Crystals that contain hafnium: Debye temperature, elastic constant C13, effective hole mass and mean nearest-neighbour distance

For 17 crystals that contain hafnium, the Debye temperature, elastic constant C13, effective hole mass and mean nearest-neighbour distance were calculated with PBE in the unnamed code and are given below.

\begin{tabular}{lrrrrr}
\hline
crystal & structure & elastic Debye temperature (K) & C13 (GPa) & hole mass (mₑ) & mean nearest-neighbour distance (Å) \\
\hline
Hf3Si3N8 & P-6 & 369.90 & 95 & 2.96 & 1.84 \\
HfCd2SnO6 & R3 & 429.01 & 108 & 2.50 & 2.11 \\
HfSiO4 & I4\_1/amd & 583.12 & 143 & 2.38 & 1.72 \\
ZrHfTiGeO8 & I-4 & 431.99 & 118 & 2.14 & 1.88 \\
HfZnFe2O6 & R3 & 416.69 & 103 & 2.05 & 1.97 \\
BaHfAl2O6 & P4/mmm & 604.93 & 105 & 2.05 & 2.01 \\
ZrHfSiGeO8 & I-4 & 560.26 & 133 & 1.55 & 1.80 \\
Hf2SiGeO8 & I-4 & 526.39 & 135 & 1.50 & 1.80 \\
Hf3Ge3N8 & P-6 & 322.74 & 87 & 1.35 & 1.92 \\
SrHfO3 & P4/mbm & 493.66 & 89 & 1.32 & 2.20 \\
MgHfAl2O6 & P4/mmm & 675.45 & 115 & 0.96 & 1.97 \\
SrHfAl2O6 & P4/mmm & 666.86 & 107 & 0.84 & 1.99 \\
CaHfAl2O6 & P4/mmm & 708.29 & 110 & 0.83 & 1.98 \\
Hf2GeN4 & I-42d & 394.76 & 82 & 0.75 & 1.93 \\
HfTi2Pb3O9 & P4mm & 269.81 & 56 & 0.62 & 2.03 \\
HfTiPb2O6 & P4mm & 297.48 & 73 & 0.57 & 2.05 \\
Hf4SeS7 & R3m & 252.35 & 19 & 0.50 & 2.57 \\
\hline
\end{tabular}

Across the table, Debye temperature and elastic constant C13 largely rise together. BaHfAl2O6 and ZrHfTiGeO8 do not follow this: BaHfAl2O6 has the higher Debye temperature (604.93 K against 431.99 K), but its elastic constant C13 is lower (105 GPa against 118 GPa).